The table lists mean nearest-neighbour distance and band gap for 10 single layers that contain chlorine. All values were calculated with optB88-vdW in SIESTA 5.4.2.

| crystal | mean nearest-neighbour distance (Å) | band gap (eV) |
|---|---|---|
| FeClO | 2.08 | 0.000 |
| CrCoS2Cl2 | 2.32 | 0.000 |
| NbS2Cl2 | 2.36 | 1.516 |
| FeCl3 | 2.41 | 0.340 |
| TiCl3 | 2.43 | 0.000 |
| NiICl | 2.56 | 0.154 |
| ZrHfP2ICl | 2.63 | 1.163 |
| CaCl2 | 2.75 | 5.741 |
| ZrHfSb2ICl | 2.75 | 0.000 |
| ZrHfBi2ICl | 2.79 | 0.000 |

The largest mean nearest-neighbour distance in the table belongs to ZrHfBi2ICl, at 2.79 Å, and the smallest to FeClO, at 2.08 Å. In this table, mean nearest-neighbour distance and band gap show no clear relation.